Calculations with LDA in SIESTA gave the formation energy, mean nearest-neighbour distance and density of 8 crystals of space group C2/m, which are collected in the table. As a rule, LDA gives somewhat small volumes and hence somewhat high densities.

| crystal | formation energy (eV/atom) | mean nearest-neighbour distance (Å) | density (g/cm³) |
|---|---|---|---|
| Cd3Os4Si3 | 0.0446 | 2.509 | 13.43 |
| Ta6WGe7 | 0.0376 | 2.599 | 12.42 |
| Ta6WSi7 | −0.1533 | 2.481 | 11.29 |
| Ta6WC7 | −0.6115 | 2.193 | 15.06 |
| TiSnSe4 | −0.7187 | 2.590 | 5.77 |
| Sc2InN3 | −1.7537 | 2.215 | 5.98 |
| SiO2 | −3.0025 | 1.679 | 3.74 |
| Hf3GeO8 | −3.4167 | 1.969 | 8.94 |

- Of all entries, Cd3Os4Si3 has the highest formation energy (0.0446 eV/atom) and Hf3GeO8 the lowest (−3.4167 eV/atom).
- The data show that a higher formation energy is usually found alongside a larger mean nearest-neighbour distance.
- One departure from this concerns TiSnSe4 and Ta6WSi7. Although the mean nearest-neighbour distance of TiSnSe4 is larger, at 2.590 Å against 2.481 Å, its formation energy is lower, at −0.7187 eV/atom against −0.1533 eV/atom.
- A mean formation energy of −0.2424 eV/atom is found for the 3 crystals that contain tantalum, and one of −1.7694 eV/atom for the others.
- Along Ta6WC7 −0.6115 eV/atom, Ta6WSi7 −0.1533 eV/atom, Ta6WGe7 0.0376 eV/atom, where a single element moves down its group, the formation energy increases from each member to the next.